# Table of crystals of space group P3_121 with their static permittivity, band gap, electronic permittivity and lattice parameter a

Here are 6 crystals of space group P3_121 with their static permittivity, band gap, electronic permittivity and lattice parameter a. The values come from LDA calculations run in VASP 6.6.1.

```
crystal	static relative permittivity	band gap (eV)	electronic relative permittivity	a (Å)
AlPO4	4.8	5.73	2.468	4.892
SiO2	4.7	5.76	2.530	4.877
GaPO4	5.9	4.70	2.781	4.831
BPO4	5.7	7.24	2.846	4.437
TiO2	7.8	3.42	3.694	5.668
SnO2	10.3	1.41	4.424	5.013
```

At the top end for band gap is BPO4 with 7.24 eV. At the bottom is SnO2 with 1.41 eV. As a rule, a higher static permittivity goes along with a smaller band gap in this table, though it doesn't hold for every pair.

BPO4 and AlPO4 go against it. The static permittivity of BPO4 is higher than that of AlPO4 (5.7 and 4.8), but the band gap of BPO4 is larger: 7.24 eV compared with 5.73 eV. Taking the 3 crystals that contain phosphorus as one group, their mean band gap is 5.89 eV, while the other crystals average 3.53 eV.